## Calculated ionisation energy, band gap, surface energy and electron affinity of films with (001) faces

I ran PBEsol calculations in GPAW for 10 films with (001) faces, and the table gives the resulting ionisation energy, band gap, surface energy and electron affinity.

```
crystal	crystal structure	film	ionisation energy (eV)	band gap (eV)	surface energy (J/m²)	electron affinity (eV)
HfTiO4(001)	P2_1	15.2 Å	4.23	2.5	2.9	1.7
OsSe2(001)	Pa-3	5.9 Å	4.81	0.2	1.3	4.6
CrO2(001)	P4_2/mnm	5.8 Å	6.13	0.6	1.4	5.6
SrO(001)	rock salt	15.4 Å	3.66	2.6	0.6	1.1
KSbO2(001)	C2/c	11.5 Å	4.47	1.8	0.3	2.7
NaClO4(001)	Cmcm	7.1 Å	7.62	5.7	0.1	1.9
MgGeO3(001)	C2/m	12.5 Å	6.44	2.6	0.7	3.9
SnF2(001)	P4_12_12	12.4 Å	5.67	3.4	0.1	2.2
TiO2(001)	I4_1/amd	11.9 Å	6.21	1.4	1.2	4.8
SnO2(001)	Pbcn	7.9 Å	7.29	0.7	1.6	6.6
```

The electron affinity ranges from 1.1 eV for SrO(001) to 6.6 eV for SnO2(001). On the whole, the band gap runs against the electron affinity: where the electron affinity is larger, the band gap is usually smaller. One departure from the trend: NaClO4(001) has a larger electron affinity than SrO(001) (1.9 eV versus 1.1 eV), while its band gap is larger (5.7 eV versus 2.6 eV). SnF2(001) and HfTiO4(001) do not follow the tendency either. For SnF2(001) the electron affinity is larger (2.2 eV, as opposed to 1.7 eV for HfTiO4(001)), whereas its band gap is larger, 3.4 eV compared with 2.5 eV.